### Table of ionisation energy and effective electron mass for sheets that contain oxygen

Listed here are 9 sheets that contain oxygen, each with its ionisation energy and effective electron mass as calculated in VASP 6.6.1 at the r2SCAN+rVV10 level.

| crystal | form | ionisation energy (eV) | electron mass (mₑ) |
|---|---|---|---|
| Hg2MoO4 | 2 layers | 7.1 | 0.442 |
| Bi2BrClO2 | single layer | 7.6 | 0.267 |
| NiH2O2 | 3 layers | 2.8 | 0.740 |
| CrH2O2 | 2 layers | 2.7 | 0.620 |
| B2O3 | single layer | 7.5 | 0.655 |
| CdH2O2 | 3 layers | 4.5 | 0.325 |
| Tl2O | 4 layers | 4.9 | 0.331 |
| CrClO | single layer | 6.5 | 1.159 |
| GeO | 2 layers | 5.2 | 0.371 |

Looking at the effective electron mass, the values span from 0.267 mₑ for Bi2BrClO2 to 1.159 mₑ for CrClO. We could not find any clear connection between the effective electron mass and the ionisation energy in these crystals.